Calculations with PET-OMAD-S in UPET gave mean nearest-neighbour distance and transverse speed of sound for 21 crystals of space group R-3m, as tabulated below.

```
crystal     mean nearest-neighbour distance (Å)  transverse speed of sound (km/s)
In3Au2Sn                                  2.832                             1.112
AuSbS2                                    2.685                             1.134
Bi4Se3                                    2.954                             1.395
Pb2NCl                                    2.704                             1.606
Zr2AlRh4Pb                                2.636                             1.623
Pd                                        2.726                             1.627
CaZrBi2                                   3.031                             1.794
Ni3Pb2O2                                  2.103                             1.932
TiW4                                      2.701                             2.360
Hf3Ge3N8                                  1.969                             3.732
MgZrH6                                    1.955                             3.966
Zr3Ta2C5                                  2.263                             4.083
Zr5C2N3                                   2.288                             4.535
WMoO6                                     1.899                             4.571
TaNb2B6                                   1.997                             4.609
Zr2TaB6                                   2.024                             4.987
Ti3V2N5                                   2.066                             5.066
TaV2B6                                    1.930                             5.230
Nb2VB6                                    1.956                             5.552
ScZr2B6                                   2.045                             6.096
Ti2AlB6                                   1.935                             7.048
```

The table shows a tendency for mean nearest-neighbour distance to be smaller where transverse speed of sound is higher. The tendency does not hold for Ti3V2N5 and MgZrH6. With transverse speed of sound values of 5.066 km/s and 3.966 km/s, the mean nearest-neighbour distance of Ti3V2N5 is larger: 2.066 Å against 1.955 Å. ScZr2B6 and WMoO6 also break the tendency. ScZr2B6 has the higher transverse speed of sound of the two, 6.096 km/s against 4.571 km/s, but its mean nearest-neighbour distance of 2.045 Å is larger than the 1.899 Å of WMoO6.